Calculated band gap, electron affinity and ionisation energy for a set of films that contain selenium

The table lists 12 films that contain selenium. For each, the band gap, electron affinity and ionisation energy come from PBE+D4 calculations run in VASP 6.6.1. Structure relaxation was done earlier, with PBEsol.

```
crystal,crystal structure,film,band gap (eV),electron affinity (eV),ionisation energy (eV)
Bi2SeO2(101),I4/mmm,11.1 Å,1.372,3.2,4.544
BiSb3Te5Se(010),Cm,8.5 Å,0.776,4.0,4.755
Hg2TeSe(010),Pmc2_1,7.7 Å,0.443,4.4,4.875
K3Ca3Se2C3O7F3(11-20),–,"8 Å, Se at the surface",2.797,2.3,5.052
ZnHgSe2(10-10),P6_3mc,10.8 Å,0.557,4.7,5.266
Mg5Zn10Te9Se6(100),–,"11 Å, Se at the surface",1.611,3.8,5.419
CdSe(110),zinc blende,12.9 Å,1.203,4.5,5.655
Cd2SeS(11-20),R3m,6.3 Å,1.660,4.0,5.704
ZnSe(110),zinc blende,4.0 Å,2.446,3.3,5.734
Ga2Se3(0001),P6_122,16.0 Å,0.979,4.8,5.766
BiSeCl(001),Pnma,15.0 Å,1.693,4.2,5.911
MgCdSeS(11-20),R3m,8.3 Å,2.253,3.9,6.154
```

The band gap is largest for K3Ca3Se2C3O7F3(11-20) (2.797 eV) and smallest for Hg2TeSe(010) (0.443 eV). As a tendency, a larger band gap goes with a smaller electron affinity. Compare Ga2Se3(0001) with Hg2TeSe(010): band gap 0.979 eV against 0.443 eV, electron affinity 4.8 eV against 4.4 eV. The band gap of Ga2Se3(0001) is larger, and still its electron affinity is larger. For the 3 crystals that contain tellurium, the band gap averages 0.943 eV. The remaining crystals average 1.662 eV.